For 11 crystals that contain boron I calculated the band gaps with GLLB-SC in GPAW 26.7.0. The results are in the table that follows. The geometries come from an earlier relaxation with PBE. Mean atomic masses are taken from the formulas, not from the calculations.

```
crystal     structure  mean atomic mass (u)  band gap (eV)
BPC2           P222_1                 16.45            1.2
ScGa2BP4           Pm                 39.89            1.4
GaBAs2            R3m                 57.59            0.3
Ga5BAs6            Cm                 67.41            0.6
ScGa2BN4           Pm                 31.41            3.6
ScGa2BAs4          Pm                 61.86            0.6
AlGa2BAs4          Pm                 59.62            0.9
SnPbB12        P4/mmm                 32.55            1.4
BP           wurtzite                 20.89            1.7
Al3In2BN6        P3m1                 33.79            0.8
GaBSbP     I2_12_12_1                 58.32            0.3
```

Sorting the table by band gap puts most crystals in roughly the reverse order by mean atomic mass, so a larger band gap usually means a lower mean atomic mass. Not every crystal fits. Compared with GaBAs2, Ga5BAs6 has a larger band gap (0.6 eV versus 0.3 eV) but a higher mean atomic mass (67.41 u versus 57.59 u). The 3 crystals that contain scandium have a mean band gap of 1.9 eV. For the others the mean is 0.9 eV. Along the series ScGa2BN4 3.6 eV, ScGa2BP4 1.4 eV, ScGa2BAs4 0.6 eV, only one element changes, moving down its group, and the band gap falls at every step.